**Computed density of states near the Fermi level and Fermi velocity of selected crystals of space group Cmmm**

The density of states near the Fermi level and Fermi velocity of 9 crystals of space group Cmmm were obtained from PBEsol calculations performed with FLEUR MaX-R8.1 and are collected in the table. The crystal structures had been relaxed beforehand with LDA. The column for the mean atomic mass is given by the formula and does not depend on the calculations.

| crystal | DOS within 0.2 eV of the Fermi level (states/eV per atom) | mean atomic mass (u) | mean Fermi velocity (×10⁵ m/s) |
|---|---|---|---|
| MnNi2Cu | 1.0 | 59 | 2.751 |
| CoNi2Cu | 1.2 | 60 | 2.358 |
| Ni2CuRu | 1.4 | 71 | 2.422 |
| Ni2CuRh | 1.5 | 71 | 2.400 |
| TiTaSi2 | 0.5 | 71 | 4.604 |
| In2AgAu | 0.3 | 134 | 10.422 |
| AgAuSb2 | 0.4 | 137 | 12.136 |
| NbW | 0.6 | 138 | 7.987 |
| TaRe | 0.5 | 184 | 7.047 |

Crystals with a higher Fermi velocity tend to have a lower density of states near the Fermi level. A departure from this tendency is seen for NbW and TiTaSi2. Although the Fermi velocity of NbW (7.987 ×10⁵ m/s) is higher than that of TiTaSi2 (4.604 ×10⁵ m/s), its density of states near the Fermi level is higher, at 0.6 states/eV per atom against 0.5 states/eV per atom. A mean Fermi velocity of 2.483 ×10⁵ m/s is obtained for the 4 crystals that contain nickel, compared with 8.439 ×10⁵ m/s for the rest. The highest Fermi velocity in the table is found for AgAuSb2 (12.136 ×10⁵ m/s), and the lowest for CoNi2Cu (2.358 ×10⁵ m/s).